The work function and density of states near the Fermi level of 18 films with (001) faces are given in the table. All of them were obtained from calculations with LDA in VASP. The crystal structures themselves had been relaxed beforehand with a different method, PBEsol.

| crystal | crystal structure | film | work function (eV) | DOS within 0.2 eV of the Fermi level (states/eV per atom) |
|---|---|---|---|---|
| NiPd3(001) | C2/c | 4.4 Å | 5.6 | 1.80 |
| TiW(001) | P2_1/m | 20.5 Å | 3.7 | 1.29 |
| CaSi(001) | Cmcm | 3.9 Å | 3.0 | 1.26 |
| Ti2N(001) | rutile | 6.0 Å | 3.4 | 1.10 |
| NiPd2RuGe2(001) | P-4m2 | 12.8 Å | 5.0 | 0.89 |
| MnGe(001) | P2_13 | 9.4 Å | 4.6 | 0.80 |
| MnB(001) | Pnma | 8.1 Å | 5.1 | 0.78 |
| Al3Fe2(001) | I4/mmm | 7.1 Å | 3.4 | 0.78 |
| CoB(001) | Pnma | 7.8 Å | 5.4 | 0.75 |
| PdSe2(001) | Pa-3 | 12.5 Å | 5.1 | 0.47 |
| PdSi(001) | Pnma | 9.1 Å | 4.9 | 0.46 |
| NiGe(001) | Pnma | 11.5 Å | 4.7 | 0.46 |
| TiSi2(001) | Cmcm | 7.1 Å | 4.7 | 0.46 |
| ZrHfN2(001) | I4_1/amd | 9.0 Å | 2.5 | 0.40 |
| NaHg(001) | Cmcm | 10.3 Å | 3.0 | 0.35 |
| Ni2SiGe(001) | P2_1/m | 17.0 Å | 4.7 | 0.35 |
| TaNb2C3(001) | I4/mmm | 13.4 Å | 3.9 | 0.32 |
| HfC(001) | rock salt | 13.8 Å | 4.4 | 0.13 |

The work function is largest for NiPd3(001) (5.6 eV) and smallest for ZrHfN2(001) (2.5 eV). I could not find any clear connection between the work function and the density of states near the Fermi level in these crystals. Among the 4 crystals that contain palladium, the work function averages 5.2 eV, while the other crystals average 4.0 eV.